This table covers 17 crystals of two elements. Their Fermi velocities were calculated with AM05 using VASP 6.6.1. The crystal structures had been relaxed with PBEsol before these calculations. Only the formula is needed for the mean atomic mass, which is therefore not a result of the calculations.

```
crystal,structure,mean Fermi velocity (×10⁵ m/s),mean atomic mass (u)
AlGa,CsCl type,16.083,48.35
AgAu,WC type,12.461,152.42
SiGe,NiAs type,11.723,50.36
AgSn2,I4/mmm,9.910,115.10
TaSi2,I4/mmm,7.649,79.04
NbW,Cmmm,7.590,138.37
WP,WC type,6.861,107.41
IrRu3,Pmm2,5.923,123.86
TaNb,Cmmm,5.424,136.93
AuPt,P4/mmm,5.051,196.03
AuPd,P4/mmm,5.024,151.69
NiRu,P4/mmm,3.846,79.88
FeCo,CsCl type,3.556,57.39
GaPt3,Cu3Au type,3.528,163.74
FeCo,R-3m,2.653,57.39
Ca3Pb,Cu3Au type,2.453,81.86
GaNi3,Cu3Au type,2.279,61.45
```

No clear relation between mean atomic mass and Fermi velocity appears in this table. AlGa shows the highest Fermi velocity in the table (16.083 ×10⁵ m/s), while GaNi3 shows the lowest (2.279 ×10⁵ m/s). Similar mean atomic mass does not imply similar Fermi velocity: AgAu (152.42 u, 12.461 ×10⁵ m/s) and AuPd (151.69 u, 5.024 ×10⁵ m/s) show this.